Band gaps calculated for crystals of space group Pmn2_1 that contain oxygen

The 9 crystals of space group Pmn2_1 that contain oxygen in the table below were treated with PBEsol in Quantum ESPRESSO 7.5, and their calculated band gaps are listed. The geometries were taken from earlier relaxations performed with PBE. The mean atomic mass is not a calculated quantity but follows directly from the chemical formula.

```
crystal    mean atomic mass (u)  band gap (eV)
Li3PO4                    14.47           5.80
MgZnO2                    30.42           1.72
ZrTiO4                    33.85           2.13
CdSO4                     34.74           2.94
Ca2Zr2SO5                 37.47           2.65
GeSnO4                    42.56           0.62
TiWO5                     44.53           0.97
TiTaO4                    48.80           0.00
TaWO4                     71.46           0.00
```

A higher mean atomic mass is, on the whole, accompanied by a smaller band gap. CdSO4 and MgZnO2 depart from this pattern: with 34.74 u against 30.42 u, CdSO4 has the higher mean atomic mass, yet its band gap of 2.94 eV is larger than the 1.72 eV found for MgZnO2.